## Computed effective hole mass, effective electron mass and minimum direct gap for crystals that contain tantalum

We calculated the effective hole mass, effective electron mass and minimum direct gap of 13 crystals that contain tantalum. The method was mBJ. The calculations ran in VASP. The structures used here come from an earlier relaxation with PBE. The mean atomic mass was not calculated. It is taken from the formula.

| crystal | hole mass (mₑ) | electron mass (mₑ) | minimum direct gap (eV) | mean atomic mass (u) |
|---|---|---|---|---|
| Li2TaNbO6 (R-3) | 2.3 | 0.8 | 3.8 | 38.4 |
| Sr2Ta2O7 (Fd-3m) | 1.8 | 0.8 | 2.4 | 59.0 |
| TaNbH2O6 (R-3) | 1.0 | 0.8 | 3.5 | 37.2 |
| TaNbSe5 (Cm) | 1.2 | 1.0 | 0.9 | 95.5 |
| MgTa2SnO8 (Amm2) | 1.8 | 1.3 | 3.6 | 52.7 |
| ScTaSn2O6 (P4/mmm) | 0.5 | 0.3 | 2.5 | 55.9 |
| TaNbAg2O6 (P4/m) | 1.4 | 0.6 | 1.5 | 58.6 |
| TaPb2BiO6 (Fm-3m) | 0.4 | 0.4 | 2.0 | 90.0 |
| TaNbS5 (Cm) | 1.1 | 0.7 | 1.0 | 62.0 |
| LuTa2AlO8 (P2) | 2.3 | 2.2 | 5.1 | 57.7 |
| TaNbN2 (Imm2) | 0.2 | 0.5 | 0.9 | 75.5 |
| RbLiTa2O6 (R3m) | 1.9 | 0.8 | 3.9 | 55.0 |
| TaInSn2O6 (P4/mmm) | 0.7 | 0.3 | 2.6 | 62.9 |

The effective hole mass and the effective electron mass tend to rise together. There may be exceptions. An exception is Li2TaNbO6. Its effective hole mass of 2.3 mₑ is larger than the 1.8 mₑ of MgTa2SnO8. Its effective electron mass of 0.8 mₑ is smaller than the 1.3 mₑ of MgTa2SnO8. Compare TaNbAg2O6 with TaNbH2O6. The effective hole mass is 1.4 mₑ for TaNbAg2O6 and 1.0 mₑ for TaNbH2O6. TaNbAg2O6 thus has the larger effective hole mass. Its effective electron mass is nevertheless smaller, with 0.6 mₑ versus 0.8 mₑ. This is another exception.